The table below lists ionisation energy, band gap and electron affinity for 14 films with (110) faces that contain oxygen. All values were calculated at the PBE level with VASP 6.6.1. The input structures were relaxed with PBEsol prior to this work.

```
crystal        crystal structure                    film  ionisation energy (eV)  band gap (eV)  electron affinity (eV)
BeO(110)                P4_2/mnm                   4.9 Å                    7.23            5.1                     2.1
Mg2P2O7(110)                C2/m                  10.0 Å                    7.37            5.0                     2.4
HfSiO4(110)             I4_1/amd                  11.6 Å                    7.89            4.6                     3.3
ScPO4(110)              I4_1/amd                   9.3 Å                    7.85            4.3                     3.6
Lu2Si2O7(110)               C2/m                  15.8 Å                    6.63            4.2                     2.4
ZrO2(110)               I4_1/amd                   5.7 Å                    6.66            3.9                     2.7
SiGeO4(110)               I4_1md                   6.5 Å                    8.48            3.1                     5.4
TiO2(110)                      –   8 Å, O at the surface                    6.93            2.6                     4.4
MgV2O6(110)                 C2/m                   6.5 Å                    7.48            2.6                     4.9
Mg3Zn2O5(110)             I4/mmm                   4.2 Å                    4.97            2.1                     2.8
MgZnO2(110)                    –  8 Å, Zn at the surface                    4.47            1.3                     3.2
NaAgO(110)          half-Heusler                   3.9 Å                    4.73            0.8                     3.9
Cu4SeO(110)                P-43m                   6.6 Å                    5.13            0.6                     4.5
Zn2SO(110)                P4/mmm                   7.1 Å                    5.12            0.5                     4.6
```

A larger band gap mostly goes with a higher ionisation energy in this set. The tendency does not hold for BeO(110) compared with SiGeO4(110). With a larger band gap (5.1 eV, against 3.1 eV for SiGeO4(110)), BeO(110) has a lower ionisation energy, 7.23 eV against 8.48 eV.